## Mean nearest-neighbour distance, elastic constant C33, Young's modulus and elastic constant C12 of crystals that contain lead

We calculated the mean nearest-neighbour distance, elastic constant C33, Young's modulus and elastic constant C12 of 13 crystals that contain lead at the PET-OMat-S level with UPET 0.3.1. The values are listed in the table below.

```
crystal,structure,mean nearest-neighbour distance (Å),C33 (GPa),Young's modulus (GPa),C12 (GPa)
Si3GePbC5,R3m,1.931,406.7,301.44,70
VPbAsN,P3m1,2.262,91.5,27.50,109
GePb4C3,P-4m2,2.401,86.4,77.93,33
Nb2PbC,P6_3/mmc,2.432,192.9,180.98,74
SnPbSbN,P3m1,2.451,60.0,22.47,40
Si3Ge4Pb,P3m1,2.470,94.0,74.96,30
CdNi2Pb,P-6m2,2.654,155.5,105.88,76
LaNi3Pb2,P6/mmm,2.763,173.1,88.02,58
CaSnPbCl6,P312,2.819,32.1,28.93,25
Pb5TeSe2S2,R-3m,3.081,63.8,60.07,26
SrMnPb2,I4/mmm,3.087,30.3,33.47,22
Ge2Pb3Te5,R-3m,3.130,64.0,60.86,22
La2Pb,P6_3/mmc,3.373,87.3,48.51,44
```

On the whole, the elastic constant C12 tends to be higher where the elastic constant C33 is higher. A comparison of Si3GePbC5 and VPbAsN runs against this tendency. Si3GePbC5 has the higher elastic constant C33 of the two (406.7 GPa against 91.5 GPa), while its elastic constant C12 (70 GPa) is lower than that of VPbAsN (109 GPa).